**Sheets that contain tellurium and their interlayer binding energy and band gap**

The table below lists interlayer binding energy and band gap for 11 sheets that contain tellurium. All values were calculated with PBE+D3(BJ) in VASP.

```
crystal                                 form  binding energy of the two layers (J/m²)  band gap (eV)
Sc2Te2Se                parallel, Te over Se                                    0.272            0.4
Ga2TeSe           parallel, Se over a hollow                                    0.298            0.9
GaInTeS                  parallel, S over Ga                                    0.300            1.0
GaInTe2              turned 180°, Te over In                                    0.301            0.8
ZrTeSe               turned 180°, Se over Te                                    0.306            0.0
Tl2GePbTe2           turned 180°, Te over Tl                                    0.386            0.0
ScSbTe2Se            turned 180°, Te over Sc                                    0.408            0.0
BiSbTe2S              turned 180°, Te over S                                    0.409            0.5
InSbTe3     turned 180°, Te over a deeper Te                                    0.418            0.0
TiTeSe                  parallel, Se over Se                                    0.549            0.0
VTe2           parallel, Te over a deeper Te                                    0.583            0.0
```

The interlayer binding energy ranges from 0.272 J/m² for Sc2Te2Se to 0.583 J/m² for VTe2. Crystals with a larger band gap mostly have a lower interlayer binding energy. It is a tendency, not a strict rule. Compare BiSbTe2S with ZrTeSe. BiSbTe2S has the larger band gap of the two, 0.5 eV against 0.0 eV. Its interlayer binding energy is still higher, 0.409 J/m² against 0.306 J/m². A further case is GaInTeS next to Sc2Te2Se. The band gap is 1.0 eV for GaInTeS and 0.4 eV for Sc2Te2Se, which makes it larger for GaInTeS. The interlayer binding energy of GaInTeS, at 0.300 J/m², is still higher than that of Sc2Te2Se, at 0.272 J/m². Split the table by whether the crystals contain gallium. The 3 that do average 0.300 J/m² in interlayer binding energy, the others 0.416 J/m².